Calculations with PET-MAD-S 1.6, run in UPET, gave the elastic constant C44 and Young's modulus of 13 crystals that contain vanadium, which are listed in the table.

| crystal | C44 (GPa) | Young's modulus (GPa) |
|---|---|---|
| V2Se8I (I422) | 2.4 | 22 |
| VInC2 (R3m) | 31.2 | 121 |
| Ta3VO10 (P-4) | 44.7 | 116 |
| TaV2 (cubic Laves) | 71.0 | 205 |
| V4MoSi3 (I4/mcm) | 86.0 | 288 |
| NbVSiC (R3m) | 106.6 | 239 |
| Li2VSbO6 (R-3) | 120.7 | 262 |
| TiVC2 (P4/mmm) | 140.8 | 403 |
| V3WAs4 (P-3m1) | 168.8 | 255 |
| NbVN2 (P-6) | 182.7 | 455 |
| NbVPC (P-6m2) | 189.4 | 353 |
| Nb2V2CN3 (P3m1) | 199.4 | 500 |
| TaV2N3 (R32) | 224.1 | 575 |

Crystals with a higher elastic constant C44 mostly had a higher Young's modulus as well. Against this tendency, V3WAs4 had a higher elastic constant C44 than V4MoSi3 (168.8 GPa against 86.0 GPa) but a Young's modulus that was lower (255 GPa against 288 GPa). We compared the 3 crystals that contain nitrogen with the rest: their mean Young's modulus was 510 GPa, compared with 226 GPa for the others.